Crystals that contain oxygen, volume per atom and net spin moment per atom

We ran PBE+U calculations in VASP for 11 crystals that contain oxygen. The table gives the resulting volume per atom and net spin moment per atom for each of them.

```json
[
  {"crystal": "EuAl2Ge2O8", "structure": "P-3", "volume per atom (Å³)": 15.14, "net moment per atom (μB)": 0.54},
  {"crystal": "Ba3NiRe2O9", "structure": "P6_3/mmc", "volume per atom (Å³)": 13.91, "net moment per atom (μB)": 0.27},
  {"crystal": "KV3AgO7", "structure": "Fmmm", "volume per atom (Å³)": 12.46, "net moment per atom (μB)": 0.25},
  {"crystal": "Ca5Mn4O9", "structure": "Cm", "volume per atom (Å³)": 12.81, "net moment per atom (μB)": 0.00},
  {"crystal": "Cs2RbCoO3", "structure": "P2_13", "volume per atom (Å³)": 27.05, "net moment per atom (μB)": 0.57},
  {"crystal": "Mn6O7F5", "structure": "Cm", "volume per atom (Å³)": 11.58, "net moment per atom (μB)": 1.28},
  {"crystal": "BaGd2PtO5", "structure": "P4/mbm", "volume per atom (Å³)": 14.78, "net moment per atom (μB)": 1.56},
  {"crystal": "Rb2Cr2Ni2O7", "structure": "P-31m", "volume per atom (Å³)": 13.09, "net moment per atom (μB)": 0.00},
  {"crystal": "BaSrNiO3", "structure": "C2/c", "volume per atom (Å³)": 16.46, "net moment per atom (μB)": 0.00},
  {"crystal": "CdCo6O8", "structure": "I4/mmm", "volume per atom (Å³)": 13.67, "net moment per atom (μB)": 0.00},
  {"crystal": "NaV8O13", "structure": "P1", "volume per atom (Å³)": 11.57, "net moment per atom (μB)": 0.04}
]
```

If you sort the crystals by volume per atom, the net spin moment per atom does not rise or fall in any clear pattern. Whether all of these crystals can be made is not something these calculations answer. A few of them are known only on paper.